Point defects in crystals that contain manganese: calculated maximum atomic spin moment and density of states near the Fermi level

The table below lists maximum atomic spin moment and density of states near the Fermi level for 9 point defects in crystals that contain manganese. All values were calculated with LDA in SIESTA. All structures had been relaxed with PBEsol before these calculations.

```
crystal,crystal structure,defect,max. spin moment of an atom (μB),DOS within 0.4 eV of the Fermi level (states/eV per atom)
VMnO4,Cmmm,"Mn vacancy, cell of 23 atoms",2.5,0.27
MnNiP,P-62m,11.1% Cu,2.2,0.70
MnIn2FeO6,P-6m2,"In vacancy, cell of 29 atoms",3.2,0.29
MnCuO2,C2/m,"Cd-doped, cell of 36 atoms",3.6,0.37
MnO2,rutile,"O vacancy, cell of 23 atoms",2.8,0.42
MnBe2Co,Heusler,"Ru-doped, cell of 32 atoms",2.4,0.51
CaMg14Mn,Amm2,"Mg vacancy (site 6 of 7), cell of 31 atoms",3.8,0.53
LiMnAs,P4/nmm,"Mn-on-Li antisite, cell of 24 atoms",3.5,0.45
MnGaNi,P6_3/mmc,"Cu-doped, cell of 36 atoms",3.1,0.68
```

No clear trend links the density of states near the Fermi level to the maximum atomic spin moment within this table. For the 4 crystals that contain oxygen, the density of states near the Fermi level averages 0.34 states/eV per atom. The other crystals average 0.57 states/eV per atom. The density of states near the Fermi level ranges from 0.27 states/eV per atom for the Mn vacancy in VMnO4 to 0.70 states/eV per atom for MnNiP with 11.1% Cu.